### The net spin moment per atom and band gap of crystals that contain nickel

Using r2SCAN calculations run in VASP, the net spin moment per atom and band gap were determined for 6 crystals that contain nickel. The results are shown below. All structures entering these calculations had previously been relaxed with PBE+D3(BJ).

```
crystal,structure,net moment per atom (μB),band gap (eV)
NiBrCl,R3m,0.667,1.72
NiCl2,R-3m,0.667,2.15
ZnNiBrN,R3m,0.500,0.36
NiIrCl6,C2,0.123,0.00
VNiS4,P-6m2,0.108,0.00
NiRuCl6,C2,0.000,0.00
```

On the whole, the band gap follows the net spin moment per atom, with crystals of larger net spin moment per atom mostly showing a larger band gap.